# Crystals of space group I4_1/amd that contain oxygen: band gap and formation energy

PBE calculations in VASP supply the band gap and formation energy for the 11 crystals of space group I4_1/amd that contain oxygen of this table. Unlike the other columns, the mean atomic mass follows directly from the formula.

```
crystal  band gap (eV)  formation energy (eV/atom)  mean atomic mass (u)
LiTiO2           0.000                       -2.66                 21.70
V2ZnO4           0.000                       -2.06                 33.04
Mn2AlO4          0.000                       -2.01                 28.69
Cu2SiO4          0.000                       -1.42                 31.31
CeVO4            0.000                       -3.01                 42.51
LaAgO2           0.322                       -2.15                 69.69
Cu2PbO2          0.713                       -0.63                 73.26
BiNO4            2.526                       -0.31                 47.83
BiVO4            2.649                       -2.00                 53.99
WPbO4            3.776                       -1.92                 75.84
SrWO4            4.544                       -2.66                 55.91
```

The mean atomic mass and the band gap mostly rise together across the table. Compared with BiNO4, LaAgO2 has the higher mean atomic mass (69.69 u against 47.83 u) and still the smaller band gap (0.322 eV against 2.526 eV). Cu2PbO2 and BiVO4 form a further exception: Cu2PbO2 has the higher mean atomic mass (73.26 u against 53.99 u), yet its band gap is smaller than that of BiVO4 (0.713 eV against 2.649 eV).